Young's modulus, Debye temperature and band gap across crystals that contain oxygen

For 9 crystals that contain oxygen I calculated the Young's modulus, Debye temperature and band gap with PBEsol, using the unnamed plane-wave code. The results are in the table below.

```
crystal    structure  Young's modulus (GPa)  elastic Debye temperature (K)  band gap (eV)
Ba3Y2O6       I4/mmm                  95.90                         319.83           2.68
ZnCdCu2O4     P4/mmm                 115.44                         365.94           0.00
Si2N2O        Cmc2_1                 222.98                         830.13           4.94
CaFeO2        P4/mmm                 209.98                         626.95           0.00
Si3GeO8         C2/m                 456.77                        1018.66           3.86
ZrHfGe2O8      I-4m2                 229.17                         540.08           4.23
LuHO2           Pa-3                 199.14                         459.83           4.62
Lu2Ge2O7       Fd-3m                 310.93                         570.76           3.29
WMoO6           Amm2                 160.59                         458.60           1.33
```

Young's modulus ranges from 95.90 GPa for Ba3Y2O6 up to 456.77 GPa for Si3GeO8. Crystals with a higher Young's modulus mostly have a higher Debye temperature as well, though not in every case. ZrHfGe2O8 does not fit the trend. Compared with CaFeO2, its Young's modulus is higher (229.17 GPa against 209.98 GPa), while its Debye temperature is lower (540.08 K against 626.95 K). A further case is Lu2Ge2O7 compared with Si2N2O. Its Young's modulus is higher (310.93 GPa versus 222.98 GPa), and still the Debye temperature comes out lower for Lu2Ge2O7, at 570.76 K against 830.13 K for Si2N2O.